Calculations with r2SCAN+rVV10 in VASP gave the mean nearest-neighbour distance, bulk modulus and transverse speed of sound of 10 crystals that contain zirconium. These values are collected in the table.

| crystal | mean nearest-neighbour distance (Å) | bulk modulus (GPa) | transverse speed of sound (km/s) |
|---|---|---|---|
| ZrGeO4 (I-4m2) | 1.927 | 198.4 | 3.41 |
| ZrHfO4 (I-4m2) | 2.059 | 196.6 | 2.55 |
| Zr3SnO8 (R-3) | 2.082 | 244.5 | 4.06 |
| BaZrO3 (cubic perovskite) | 2.276 | 169.7 | 4.10 |
| ZrGeN2 (R-3m) | 2.290 | 167.6 | 4.06 |
| ZrCu (CsCl type) | 2.809 | 130.5 | 1.94 |
| Zr2Pd (I4/mmm) | 2.892 | 133.7 | 2.56 |
| ZrCd3 (Cu3Au type) | 3.089 | 90.8 | 2.03 |
| ZrHg3 (Cu3Au type) | 3.110 | 100.3 | 1.46 |
| ZrIn3 (Cu3Au type) | 3.152 | 84.8 | 1.63 |

Where the bulk modulus is higher, the transverse speed of sound is mostly higher too. Check ZrGeO4 and BaZrO3 for yourself. ZrGeO4 has the higher bulk modulus (198.4 GPa, against 169.7 GPa for BaZrO3), yet its transverse speed of sound (3.41 km/s) is lower than that of BaZrO3 (4.10 km/s). The transverse speed of sound ranges from 1.46 km/s for ZrHg3 to 4.10 km/s for BaZrO3.